# Density of states near the Fermi level and work function of films with (001) faces that contain gold: calculated values

Calculations with PBEsol in VASP gave the density of states near the Fermi level and work function shown below for 7 films with (001) faces that contain gold.

```
crystal         crystal structure                     film  DOS within 0.2 eV of the Fermi level (states/eV per atom)  work function (eV)
Cu2AuO6(001)                    –   7 Å, Cu at the surface                                                      1.804                6.79
AuO2(001)                I4_1/amd                    4.7 Å                                                      1.732                6.69
AuPd(001)                    P2/m                    4.6 Å                                                      0.915                5.48
AuSn4(001)                      –  10 Å, Sn at the surface                                                      0.448                4.39
Ag2Au5Pd3(001)                  –  12 Å, Ag at the surface                                                      0.394                5.00
Cu2AuSn(001)                 Cmcm                    8.8 Å                                                      0.313                4.63
Au(001)                       fcc                   22.4 Å                                                      0.273                5.22
```

Cu2AuO6(001) has the largest work function in the table, 6.79 eV, and AuSn4(001) the smallest, 4.39 eV. The work function and the density of states near the Fermi level tend to rise together. Where the work function is larger, the density of states near the Fermi level is mostly higher. The tendency does not hold for Au(001) and AuSn4(001). Although Au(001) has the larger work function, 5.22 eV against 4.39 eV, its density of states near the Fermi level of 0.273 states/eV per atom is lower than the 0.448 states/eV per atom of AuSn4(001).